Films with (110) faces, calculated surface energy and mean nearest-neighbour distance

For 14 films with (110) faces, surface energy and mean nearest-neighbour distance were calculated with MACE-MPA-0 using MACE 0.3.16. The results are listed below.

| crystal | crystal structure | film | surface energy (J/m²) | mean nearest-neighbour distance (Å) |
|---|---|---|---|---|
| Ta3Co2Mo(110) | Fmm2 | 4.3 Å | 2.491 | 2.459 |
| Ti3NbN4(110) | P4/mmm | 8.6 Å | 1.108 | 2.065 |
| Al2CoAg(110) | P4mm | 4.5 Å | 1.033 | 2.488 |
| LiPd2Sb(110) | Heusler | 11.3 Å | 0.671 | 2.681 |
| NiIrSi2(110) | Pmm2 | 8.9 Å | 1.137 | 2.347 |
| CoNiCu2(110) | Pmmm | 4.1 Å | 1.564 | 2.390 |
| Nb2GaRh(110) | Pmmm | 9.3 Å | 1.773 | 2.753 |
| TaAlO4(110) | I4_1md | 9.2 Å | 1.071 | 1.884 |
| NiPtSi(110) | half-Heusler | 3.9 Å | 1.505 | 2.357 |
| Co2CuAg(110) | P4mm | 3.8 Å | 1.572 | 2.397 |
| BeCoNiGe(110) | F-43m | 3.9 Å | 1.415 | 2.302 |
| ZnNi2Cu(110) | Heusler | 6.1 Å | 1.601 | 2.444 |
| MnFe(110) | P4/mmm | 10.3 Å | 2.819 | 2.451 |
| LaAu2Sn(110) | Heusler | 7.7 Å | 0.676 | 3.090 |

The largest mean nearest-neighbour distance in the table belongs to LaAu2Sn(110) at 3.090 Å, the smallest to TaAlO4(110) at 1.884 Å. Surface energy does not follow mean nearest-neighbour distance in any clear way across this table. Al2CoAg(110) and MnFe(110) have nearly the same mean nearest-neighbour distance, 2.488 Å and 2.451 Å, but clearly different surface energy: 1.033 J/m² against 2.819 J/m².